Using UPET with PET-OMat-S, formation energy and Young's modulus were calculated for 8 crystals of four elements. The table gives the results. No calculation lies behind the mean atomic mass. It is fixed by the composition in the formula. These calculations say nothing about whether every crystal here can be made. Several may exist only on paper.

| crystal | structure | mean atomic mass (u) | formation energy (eV/atom) | Young's modulus (GPa) |
|---|---|---|---|---|
| TiTa2VGe4 | P2/m | 93.90 | -0.06 | 112 |
| Co3Ge2SeS | R3m | 61.87 | -0.19 | 136 |
| Ta4Al3Co8Ag | I4/mmm | 86.50 | -0.24 | 166 |
| TiCoPd3Si10 | R3m | 47.13 | -0.28 | 110 |
| In2AgAsSe2 | I-4m2 | 95.06 | -0.36 | 46 |
| SrEuSi3Ge | Imm2 | 66.08 | -0.44 | 79 |
| Zn4Pb4SeS7 | Cm | 87.11 | -0.60 | 43 |
| Be3Cd3SeS5 | Cm | 50.29 | -0.70 | 71 |

The Young's modulus mostly follows the formation energy: the higher the one, the higher the other, with some exceptions. TiTa2VGe4 and Ta4Al3Co8Ag go against this: TiTa2VGe4 has the higher formation energy (-0.06 eV/atom against -0.24 eV/atom), yet its Young's modulus is lower, 112 GPa against 166 GPa. Mean Young's modulus: 137 GPa for the 3 crystals that contain cobalt, 70 GPa for all others.